Using VASP, we computed the effective electron mass, band gap and effective hole mass of 11 crystals of three elements at the PBEsol level. The results are listed in the table.

| crystal | structure | electron mass (mₑ) | band gap (eV) | hole mass (mₑ) |
|---|---|---|---|---|
| Si4GeSn | C222_1 | 0.26 | 0.318 | 0.159 |
| Na3AsSe4 | P-42_1c | 0.44 | 0.376 | 0.731 |
| Zn5HgTe6 | P3m1 | 0.06 | 0.461 | 0.177 |
| YAlN2 | P4/mmm | 0.10 | 0.501 | 0.223 |
| B3AsP2 | Cm | 0.34 | 0.885 | 0.338 |
| La2TeS2 | I4/mmm | 0.38 | 1.069 | 0.341 |
| TiGeO4 | P-42_1m | 1.34 | 1.444 | 1.616 |
| Mg3ZnTe4 | Cm | 0.16 | 1.630 | 0.415 |
| CsRbO2 | Pmmm | 0.61 | 1.781 | 2.192 |
| K3SbO4 | I-43m | 0.47 | 2.677 | 3.760 |
| BiAsO4 | I4_1/a | 0.58 | 2.786 | 1.021 |

Values of the effective electron mass span the interval between 0.06 mₑ, found for Zn5HgTe6, and 1.34 mₑ, found for TiGeO4. The effective hole mass and the effective electron mass are positively correlated: where the effective hole mass is larger, the effective electron mass is usually larger too. For YAlN2 and Si4GeSn the trend is reversed: YAlN2 has the larger effective hole mass of the two (0.223 mₑ against 0.159 mₑ), while its effective electron mass is smaller (0.10 mₑ against 0.26 mₑ). The 4 crystals that contain oxygen have a mean effective electron mass of 0.75 mₑ, compared with 0.25 mₑ for the remaining crystals.